# Results for crystals of space group P4/mmm that contain nickel: maximum instantaneous d-shell moment and maximum lasting d-shell moment

Below are 17 crystals of space group P4/mmm that contain nickel with their maximum instantaneous d-shell moment and maximum lasting d-shell moment. The values come from calculations with PBEsol+DMFT, run in w2dynamics. The structures were not relaxed with the method used here. They were relaxed with PBEsol first. The DMFT results are for the paramagnetic state at 600 K. The mean atomic mass was not calculated with the other values. It is taken from the formula.

\begin{tabular}{lrrr}
\hline
crystal & max. instantaneous moment of a d shell (μB) & max. lasting moment of a d shell (μB) & mean atomic mass (u) \\
\hline
NiAu2Sn & 0.965 & 0.1 & 142.8 \\
NiPt & 1.064 & 0.3 & 126.9 \\
Fe2Ni2Pt5Si & 2.807 & 2.6 & 123.3 \\
Co2NiPt & 1.749 & 1.2 & 92.9 \\
Co2NiIr & 1.618 & 0.7 & 92.2 \\
Fe2Ni2Pd5Si & 2.914 & 2.8 & 78.9 \\
Co2NiAg & 1.800 & 1.5 & 71.1 \\
MnNi6Sn & 3.569 & 3.4 & 65.7 \\
Ga2CoNi & 1.376 & 0.2 & 64.3 \\
Fe2CoNi4Pd & 2.776 & 2.6 & 64.0 \\
Fe6NiGe & 2.455 & 2.1 & 58.3 \\
FeCo2Ni & 2.494 & 2.1 & 58.1 \\
FeCoNi2 & 2.611 & 2.3 & 58.0 \\
FeNi & 2.498 & 2.1 & 57.3 \\
Mn4Co3Ni & 3.562 & 3.4 & 56.9 \\
SrNiO2 & 1.841 & 1.8 & 44.6 \\
Mn4Al5Ni & 2.755 & 2.3 & 41.3 \\
\hline
\end{tabular}

Of these crystals, 3 contain manganese. Their mean maximum lasting d-shell moment is 3.0 μB, against 1.6 μB for the others. A larger maximum lasting d-shell moment goes with a larger maximum instantaneous d-shell moment in most cases here. Compare NiPt and Ga2CoNi. The maximum lasting d-shell moment is larger for NiPt (0.3 μB) than for Ga2CoNi (0.2 μB). The maximum instantaneous d-shell moment is smaller for NiPt (1.064 μB) than for Ga2CoNi (1.376 μB).